### Table of calculated effective hole mass and band gap: crystals of space group Cm

For 6 crystals of space group Cm, the effective hole mass and band gap were calculated with PBEsol+D3(BJ) using GPAW 26.7.0, and the results are given in the table. The geometries used here had been obtained beforehand by relaxation with PBE+D3(BJ). The mean atomic mass listed in the table is obtained from the formula alone, not from the calculations.

| crystal | hole mass (mₑ) | mean atomic mass (u) | band gap (eV) |
|---|---|---|---|
| Al3Se2S | 0.5 | 45.16 | 1.2 |
| Sn3SeS5 | 0.8 | 66.16 | 1.0 |
| Ga3Se2S | 0.3 | 66.53 | 0.9 |
| Sn2SeS3 | 0.8 | 68.76 | 0.9 |
| In3SbSe4S2 | 0.5 | 84.62 | 0.4 |
| In3Se2S | 0.1 | 89.08 | 0.3 |

An inverse relation between band gap and mean atomic mass is seen: the crystals with a larger band gap mostly show a lower mean atomic mass. The largest band gap in the table is found for Al3Se2S (1.2 eV), and the smallest band gap for In3Se2S (0.3 eV).